Density of states near the Fermi level and defect formation energy computed for oxygen interstitials in crystals that contain oxygen

For 9 oxygen interstitials in crystals that contain oxygen, the table reports density of states near the Fermi level and defect formation energy as obtained from calculations with r2SCAN. These calculations were carried out in VASP 6.6.1.

| crystal | crystal structure | defect | DOS within 0.4 eV of the Fermi level (states/eV per atom) | defect formation energy (eV) |
|---|---|---|---|---|
| RuO2 | rutile | O interstitial, cell of 25 atoms | 0.57 | 5.13 |
| Ir3RuO8 | Immm | O interstitial, cell of 25 atoms | 0.47 | 3.66 |
| IrO2 | rutile | O interstitial, cell of 25 atoms | 0.45 | 3.56 |
| LaCu7O12 | Im-3 | O interstitial, cell of 41 atoms | 0.38 | 2.64 |
| Sr2AlMoO6 | Fm-3m | O interstitial, cell of 41 atoms | 0.19 | 1.37 |
| Ba2IrO4 | I4/mmm | O interstitial, cell of 36 atoms | 0.57 | 1.34 |
| BaIr2O6 | P-31m | O interstitial, cell of 28 atoms | 0.56 | 0.93 |
| Zr2CO | P4/mmm | O interstitial, cell of 33 atoms | 0.30 | -2.05 |
| Ti6NO2 | P-31m | O interstitial, cell of 28 atoms | 0.57 | -5.00 |

The defect formation energy ranges from -5.00 eV for the O interstitial in Ti6NO2 to 5.13 eV for the O interstitial in RuO2. The density of states near the Fermi level varies without a clear dependence on the defect formation energy.

Each defect is taken as neutral. Its energy is defined for atoms exchanged with the pure elements.